In VASP 6.6.1, we ran PBE calculations on 8 crystals of space group Cm that contain boron. The table holds the resulting volume per atom and density. Keep in mind that the mean atomic mass is given by the formula. It is not an output of the calculations.

```
crystal      mean atomic mass (u)  volume per atom (Å³)  density (g/cm³)
B                              11                  7.15             2.51
Si2B3                          18                 10.57             2.78
B3As                           27                 11.52             3.87
Mn3B4                          30                  8.26             5.97
AlGa2InB4P8                    36                 16.69             3.56
Al3B2Sb                        37                 14.79             4.20
Al3WB2                         48                 12.11             6.54
B3As5                          51                 16.07             5.26
```

Of all crystals in the table, AlGa2InB4P8 has the largest volume per atom (16.69 Å³), and B has the smallest volume per atom (7.15 Å³). The mean atomic mass and the volume per atom tend to move together in this table, although not every pair of crystals follows the pattern. Not every pair fits. Take Al3WB2 (mean atomic mass 48 u, volume per atom 12.11 Å³) and AlGa2InB4P8 (mean atomic mass 36 u, volume per atom 16.69 Å³): Al3WB2 has the higher mean atomic mass, yet its volume per atom is smaller.